### Density of states near the Fermi level, formation energy and Fermi velocity in a set of crystals of four elements

Listed here are 8 crystals of four elements with their density of states near the Fermi level, formation energy and Fermi velocity, calculated at the rSCAN level using VASP.

```
crystal          DOS within 0.2 eV of the Fermi level (states/eV per atom)  formation energy (eV/atom)  mean Fermi velocity (×10⁵ m/s)
NbCrCN (P3m1)                                                         0.49                       -0.32                            2.72
AlCuIrRu (P4mm)                                                       0.80                       -0.21                            2.86
NbMoCN (P3m1)                                                         0.30                       -0.49                            3.39
HfWCN (P3m1)                                                          0.37                       -0.74                            3.63
NbWCN (P3m1)                                                          0.24                       -0.44                            3.90
ZrHfCN (P3m1)                                                         0.36                       -0.99                            4.47
CuPtIrRu (P4mm)                                                       0.64                       -0.05                            4.93
AlAsPN (Pmm2)                                                         0.19                       -0.17                            6.32
```

The formation energy does not follow the Fermi velocity in any evident way here. For NbCrCN -0.32 eV/atom, NbMoCN -0.49 eV/atom, NbWCN -0.44 eV/atom, which varies only one element down a group of the periodic table, the formation energy changes direction along the way.

CuPtIrRu has the highest formation energy in the table, at -0.05 eV/atom, while ZrHfCN has the lowest, at -0.99 eV/atom. The mean formation energy is -0.60 eV/atom for the 5 crystals that contain carbon and -0.14 eV/atom for the others. Calculations of this kind do not show whether all of these crystals can be made, and some of them exist only on paper.